This table contains 9 films that contain phosphorus together with their work function and density of states near the Fermi level, each calculated with LDA as implemented in CP2K. Atomic positions and cell parameters were taken from earlier relaxations with PBEsol.

\begin{tabular}{lrrrr}
\hline
crystal & crystal structure & film & work function (eV) & DOS within 0.2 eV of the Fermi level (states/eV per atom) \\
\hline
Zr3PN2(10-10) & – & 8 Å, P at the surface & 5.20 & 0.46 \\
Fe2As3P(100) & – & 10 Å, P at the surface & 4.96 & 0.51 \\
MnP(100) & Pnma & 7.7 Å & 4.88 & 0.76 \\
Ni2P(10-10) & P-62m & 15.1 Å & 5.13 & 0.58 \\
CaCo2P2(100) & I4/mmm & 3.8 Å & 4.17 & 0.92 \\
TiP(11-20) & P6\_3/mmc & 8.6 Å & 4.51 & 0.69 \\
La5As4P(100) & Immm & 6.5 Å & 3.46 & 0.52 \\
ScP(110) & rock salt & 7.4 Å & 4.41 & 0.23 \\
ZrP2(010) & Pnma & 7.0 Å & 4.80 & 0.31 \\
\hline
\end{tabular}

The density of states near the Fermi level ranges from 0.23 states/eV per atom for ScP(110) to 0.92 states/eV per atom for CaCo2P2(100). Within this table, the density of states near the Fermi level cannot be inferred from the work function. The two show no clear trend.